This entry gives the calculated maximum gap near the Fermi level and defect formation energy for 10 point defects in crystals that contain antimony, obtained with r2SCAN in GPAW 26.7.0.

| crystal | crystal structure | defect | max. gap near the Fermi level (eV) | defect formation energy (eV) |
|---|---|---|---|---|
| LuScNi2Sb2 | R3m | Lu vacancy, cell of 23 atoms | 0.3 | 4.0 |
| Ga3SbAs2 | Cm | Sb-on-As antisite (site 1 of 4), cell of 36 atoms | 0.6 | 0.5 |
| Al4SbAsP2 | R3m | As-on-Al antisite (next to 4 P), cell of 32 atoms | 0.2 | 2.8 |
| Al3Sb2As | Imm2 | Sb vacancy, cell of 29 atoms | 0.8 | 3.9 |
| Al2In4SbAs5 | Cm | Sb-on-As antisite (site 4 of 5), cell of 36 atoms | 0.6 | 0.6 |
| Al3SbAs2 | P3m1 | Al interstitial, cell of 25 atoms | 0.4 | 3.1 |
| PbSb2O6 | P-31m | Pb interstitial, cell of 28 atoms | 2.1 | 2.6 |
| Al4GaSb5 | Imm2 | Sb-on-Al antisite (site 1 of 2), cell of 30 atoms | 0.6 | 2.1 |
| YNiSb | half-Heusler | Ne interstitial, cell of 25 atoms | 0.3 | 2.0 |
| Al5SbAs3P | Cm | Al vacancy (next to 1 As, 2 P and 1 Sb), cell of 29 atoms | 1.0 | 4.2 |

Knowing the defect formation energy of a crystal here says little about its maximum gap near the Fermi level. The defect formation energy ranges from 0.5 eV for the Sb-on-As antisite in Ga3SbAs2 to 4.2 eV for the Al vacancy in Al5SbAs3P. The defect energies apply to neutral defects, with atoms exchanged with the pure elements.